For 7 crystals that contain phosphorus, the density and elastic constant C11 were calculated with PBEsol, using VASP. The table collects the results.

| crystal | structure | density (g/cm³) | C11 (GPa) |
|---|---|---|---|
| TaRuP | half-Heusler | 10.68 | 293 |
| GaIn2AsP2 | I-4m2 | 4.95 | 120 |
| Ga3AsP2 | I-4m2 | 4.58 | 155 |
| Al2SbP | P4/mmm | 4.34 | 108 |
| Al4Sb3P | R3m | 3.88 | 104 |
| SrCaPBr | P4/mmm | 3.60 | 68 |
| K3P | Fm-3m | 2.03 | 21 |

The highest density belongs to TaRuP (10.68 g/cm³), the lowest density to K3P (2.03 g/cm³). The density and the elastic constant C11 tend to rise together: a higher density usually comes with a higher elastic constant C11. GaIn2AsP2 and Ga3AsP2 go against the tendency. With 4.95 g/cm³ against 4.58 g/cm³, the density of GaIn2AsP2 is higher, while its elastic constant C11, 120 GPa, is lower than that of Ga3AsP2, 155 GPa.